Given: the minimum direct gap and ionisation energy of 14 films that contain yttrium, as calculated with r2SCAN in VASP. A separate method, PBEsol, was used to relax the structures first.

| crystal | crystal structure | film | minimum direct gap (eV) | ionisation energy (eV) |
|---|---|---|---|---|
| YAlO3(11-20) | – | 8 Å, O at the surface | 4.636 | 6.747 |
| Y3Al3S2O7(11-20) | – | 8 Å, S at the surface | 3.679 | 7.752 |
| LaY2ScO6(010) | – | 8 Å, Sc at the surface | 3.473 | 5.079 |
| La3YO6(010) | Cm | 7.7 Å | 3.376 | 4.286 |
| La2YCu3O6(110) | C2/m | 10.8 Å | 2.591 | 3.928 |
| Y2Si3N4O3(100) | P-42_1m | 11.4 Å | 2.053 | 4.711 |
| YAlN2(11-20) | P3m1 | 6.9 Å | 2.006 | 3.643 |
| Y2AlGaN4(010) | Cm | 8.7 Å | 1.856 | 3.641 |
| Y2Al5In3N10(11-20) | – | 8 Å, Y at the surface | 1.843 | 3.709 |
| YSc3InN5(010) | Imm2 | 6.9 Å | 1.236 | 3.832 |
| YScN2(110) | P4/mmm | 4.7 Å | 0.755 | 2.877 |
| Y2Sc3N5(010) | Immm | 7.0 Å | 0.566 | 3.422 |
| YAuPb(110) | half-Heusler | 4.8 Å | 0.518 | 3.835 |
| Y2MgC2(11-20) | P-6m2 | 7.5 Å | 0.223 | 2.857 |

Of these, Y3Al3S2O7(11-20) has the highest ionisation energy (7.752 eV) and Y2MgC2(11-20) the lowest ionisation energy (2.857 eV). Crystals with a higher ionisation energy mostly have a larger minimum direct gap. An exception: YAuPb(110) has a higher ionisation energy than Y2AlGaN4(010) (3.835 eV against 3.641 eV), and still its minimum direct gap of 0.518 eV is smaller than that of Y2AlGaN4(010), 1.856 eV.